Calculations with PET-OMAD-S in UPET 0.3.1 gave the minimum optical phonon frequency and maximum zone-centre phonon frequency without LO shift of the 18 crystals of space group P3m1 in this table. The mean atomic mass is not a calculated result. It follows from the formula.

```
crystal     mean atomic mass (u)  min. optical phonon at Γ (cm⁻¹)  max. phonon at Γ, no LO shift (cm⁻¹)
Sc3Al2BN6                     24                             −152                                1170.1
Si3GeC4                       26                              144                                 881.2
ScAl3Ga2N6                    29                               70                                 802.9
Sc2AlGaN4                     30                              103                                 731.6
YAl2Ga3N6                     36                               33                                 752.2
Y2GaBN4                       39                             −312                                1145.6
MgZnCdO3                      42                               59                                 581.8
AlBSbP                        48                               81                                 653.4
HfNb3Si2C6                    49                               36                                 827.8
MgZn2CdS4                     49                               42                                 384.1
MgCu3Se2S2                    55                              −36                                 306.6
Zr3Nb3C4                      60                              −42                                 622.9
TaWMo3N5                      72                               67                                 545.3
AlW2N3                        73                               32                                 958.5
SrZnCdAs2                     83                               63                                 192.1
In2AuP3                       87                               37                                 313.6
Ta3Nb3C4                      87                              −56                                 671.8
AgInTe2                      119                               25                                 182.0
```

Crystals with a higher mean atomic mass mostly have a lower maximum zone-centre phonon frequency without LO shift. Compare AlW2N3 and MgZnCdO3: AlW2N3 has the higher mean atomic mass (73 u, 42 u), but the higher maximum zone-centre phonon frequency without LO shift (958.5 cm⁻¹, 581.8 cm⁻¹). The highest maximum zone-centre phonon frequency without LO shift belongs to Sc3Al2BN6, at 1170.1 cm⁻¹, and the lowest maximum zone-centre phonon frequency without LO shift to AgInTe2, at 182.0 cm⁻¹.

Negative entries in the table denote imaginary phonon frequencies, and any such frequency shows that the structure is unstable in this form.